## Numerical results for crystals that contain aluminium: transverse speed of sound and minimum optical phonon frequency

For 12 crystals that contain aluminium, the transverse speed of sound and minimum optical phonon frequency were calculated with PET-OMAD-S+D3(BJ), using UPET, and are listed below.

| crystal | structure | transverse speed of sound (km/s) | min. optical phonon at Γ (cm⁻¹) |
|---|---|---|---|
| AlGaInSb3 | Cm | 2.10 | 42.3 |
| Al2In5As6N | Imm2 | 2.32 | 33.5 |
| Al2GaIn2As5 | R3m | 2.45 | 30.8 |
| AlGaInAs3 | Cm | 2.46 | 52.6 |
| AlGa3SbAs3 | Amm2 | 2.59 | 45.1 |
| Al2BSb2As | I-4m2 | 2.75 | 69.0 |
| ScAlIn2N4 | Cm | 3.16 | 90.2 |
| YAl4GaN6 | Cm | 3.99 | 106.8 |
| Y2Al2Ga3N7 | R3m | 4.29 | 64.3 |
| NaAlSi2N4 | I-4 | 4.84 | 244.6 |
| Sc2AlGaN4 | Cm | 5.37 | 152.7 |
| ScAl3B4N8 | Pm | 5.55 | 157.5 |

The transverse speed of sound ranges from 2.10 km/s for AlGaInSb3 to 5.55 km/s for ScAl3B4N8. Ordering the crystals by minimum optical phonon frequency shows that the transverse speed of sound is generally higher where the minimum optical phonon frequency is higher. The tendency does not hold for AlGaInSb3 compared with Al2GaIn2As5. Although the minimum optical phonon frequency of AlGaInSb3 is higher, at 42.3 cm⁻¹ against 30.8 cm⁻¹, its transverse speed of sound of 2.10 km/s is lower than the 2.45 km/s of Al2GaIn2As5. The comparison of ScAlIn2N4 with Y2Al2Ga3N7 gives a further exception. Although the minimum optical phonon frequency of ScAlIn2N4 is higher (90.2 cm⁻¹ against 64.3 cm⁻¹), its transverse speed of sound is lower than that of Y2Al2Ga3N7 (3.16 km/s against 4.29 km/s). For the 7 crystals that contain nitrogen, the mean transverse speed of sound is 4.22 km/s. The remaining entries average 2.47 km/s. These results do not establish that all listed crystals can be made, and some of them are known only on paper.